Reading a table of lattice parameter c and elastic constant C44 for crystals of the CdI2 type

We calculated the lattice parameter c and elastic constant C44 of 12 crystals of the CdI2 type with r2SCAN, running the calculations in the unnamed code. The table gathers the results.

```
crystal  c (Å)  C44 (GPa)
NbRe2     2.75        150
NbMo2     2.79        120
TiMo2     2.81         83
Ta2Nb     2.87         62
Nb2C      4.98         78
Nb2B      5.03         15
Li2F      5.06          4
Hf2C      5.30         28
Nb2Si     5.31         71
Ag2F      5.73         17
Ga2Au     5.81         37
In2Au     6.25         15
```

Of all the crystals listed, NbRe2 has the highest elastic constant C44 and Li2F the lowest elastic constant C44, with 150 GPa and 4 GPa. As a rough rule, crystals with a higher elastic constant C44 tend to have a smaller lattice parameter c. Ga2Au and Li2F run against this tendency. Ga2Au has the higher elastic constant C44 of the two (37 GPa and 4 GPa), while its lattice parameter c is larger (5.81 Å and 5.06 Å). A mean elastic constant C44 of 83 GPa for the 6 crystals that contain niobium stands against 31 GPa for all the others.